Screening of films with (110) faces: work function, surface energy and mean nearest-neighbour distance

Calculations with LDA in SIESTA provided the work function, surface energy and mean nearest-neighbour distance of 9 films with (110) faces, which are presented in the following table.

```
crystal	crystal structure	film	work function (eV)	surface energy (J/m²)	mean nearest-neighbour distance (Å)
In(110)	bcc	7.9 Å	4.0	0.46	3.180
Sn(110)	fcc	3.4 Å	4.1	0.60	3.122
Li2ZnGe(110)	F-43m	6.5 Å	4.1	1.05	2.538
MgCdAg2(110)	Heusler	7.0 Å	4.2	1.22	2.797
MgAu(110)	CsCl type	4.6 Å	3.8	1.30	2.771
MnPtSb(110)	half-Heusler	4.4 Å	4.6	1.42	2.511
MnNiSb(110)	half-Heusler	6.2 Å	4.5	1.74	2.442
AlNi(110)	CsCl type	12.1 Å	4.8	2.05	2.420
HfN(110)	rock salt	11.3 Å	3.2	3.37	2.174
```

The surface energy ranges from 0.46 J/m² for In(110) to 3.37 J/m² for HfN(110). An inverse relation between mean nearest-neighbour distance and surface energy is apparent. Crystals whose mean nearest-neighbour distance is larger generally have a lower surface energy, though not in every case. MgCdAg2(110) and Li2ZnGe(110) go against this tendency. MgCdAg2(110) has the larger mean nearest-neighbour distance of the two (2.797 Å against 2.538 Å). Yet its surface energy is higher: 1.22 J/m² against 1.05 J/m².